Table of Poisson's ratio and Young's modulus for crystals that contain oxygen

We calculated the Poisson's ratio and Young's modulus of 8 crystals that contain oxygen with PET-OMAD-S, using UPET 0.3.1, and list them in the following table.

| crystal | Poisson's ratio | Young's modulus (GPa) |
|---|---|---|
| KYO2 (R-3m) | 0.243 | 129.1 |
| V4AgBiO12 (P-1) | 0.247 | 63.4 |
| K2HgO2 (I4/mmm) | 0.294 | 38.1 |
| CdSO4 (Cmcm) | 0.299 | 71.0 |
| MgCdC2O6 (R-3) | 0.304 | 124.9 |
| Zr2SiGeO8 (I-4) | 0.320 | 243.5 |
| ScTaO4 (P2/c) | 0.322 | 187.9 |
| CuW2O6 (Fm-3m) | 0.327 | 244.8 |

Of all entries, CuW2O6 has the highest Poisson's ratio, at 0.327, and KYO2 the lowest Poisson's ratio, at 0.243. Across the table, a higher Poisson's ratio and a higher Young's modulus generally occur together. Compared with KYO2, K2HgO2 has a higher Poisson's ratio (0.294 versus 0.243) and yet a lower Young's modulus (38.1 GPa versus 129.1 GPa).